**Calculated values: change in volume per atom and distance to the site's neighbours of point defects in crystals that contain niobium**

For 13 point defects in crystals that contain niobium I calculated change in volume per atom and distance to the site's neighbours with PET-MAD-S 1.6. The runs were done in UPET, and the results are in the table.

```
crystal     crystal structure                      defect  change in volume (%)  mean distance to neighbours (Å)
Nb                        bcc                    6.25% As                  -1.3                             2.85
NbMo                     Cmm2                     16.7% W                  -0.9                             2.76
NbO                     Pm-3m                     8.33% W                  -0.8                             2.10
Ta2NbSiC2                I4mm  Mo-doped, cell of 30 atoms                  -0.6                             2.19
NbN                   WC type  Ru-doped, cell of 36 atoms                  -0.6                             2.32
TaNbP2                   Pmm2                     6.25% S                  -0.3                             2.54
NbMo2                    Fmmm                    8.33% Ta                  -0.1                             2.80
TiTaNb4N6                P3m1                     5.56% C                   0.6                             2.20
Ta2NbW5                  P2/m                      25% Hf                   1.0                             2.82
TaNbW2                   P2/m                      25% Zr                   1.2                             2.84
TiNb2MoN4               P-3m1                       25% C                   1.6                             2.21
NbMoSi2Ge2                 Pm                      25% In                   4.2                             2.87
Nb2C                CdI2 type                       25% S                   4.7                             2.35
```

The largest distance to the site's neighbours in the table belongs to NbMoSi2Ge2 with 25% In (2.87 Å), the smallest to NbO with 8.33% W (2.10 Å). In this set, change in volume per atom does not follow distance to the site's neighbours in any clear way. Nb with 6.25% As and TaNbW2 with 25% Zr have nearly the same distance to the site's neighbours (2.85 Å and 2.84 Å) but clearly different change in volume per atom (-1.3 % and 1.2 %).